## Densities of crystals of space group Amm2

For 10 crystals of space group Amm2, the table gives the densities. These values come from calculations with PBE, carried out in GPAW 26.7.0. The mean atomic mass is not a calculated result. It follows directly from the formula. It is usual for PBE to give slightly larger volumes than measured. The densities are then slightly too low. Calculations of this kind do not show whether all of these crystals can be made, and some of them exist only on paper.

| crystal | density (g/cm³) | mean atomic mass (u) |
|---|---|---|
| BaBC7 | 3.234 | 26 |
| SrZrO3 | 5.191 | 45 |
| ScNbPb2O6 | 7.508 | 65 |
| Sr2Zr2As3Cl3 | 4.236 | 69 |
| Zr3Co2WSi3 | 7.827 | 73 |
| LaCeNi5Cu5 | 8.331 | 74 |
| Hf3P2Se2S | 7.996 | 98 |
| Ni2Pt4Si3 | 13.235 | 109 |
| ZrHfRe2Si2 | 12.046 | 116 |
| PtWSi | 15.000 | 136 |

The density spans from 3.234 g/cm³ for BaBC7 up to 15.000 g/cm³ for PtWSi. On the whole, crystals with a higher mean atomic mass also have a higher density, though the pattern is not without exceptions. Sr2Zr2As3Cl3 does not fit this tendency: its mean atomic mass is higher than that of SrZrO3 (69 u against 45 u), yet its density is lower (4.236 g/cm³ against 5.191 g/cm³). The density of Sr2Zr2As3Cl3 is below that of SrZrO3 even though its atoms are heavier on average. This is explained entirely by the volume per atom, which is 27.0 Å³ for Sr2Zr2As3Cl3 and 14.5 Å³ for SrZrO3, since density is mean atomic mass over that volume. Among the crystals, 4 contain silicon. Their mean density is 12.027 g/cm³, whereas that of the others is 6.083 g/cm³.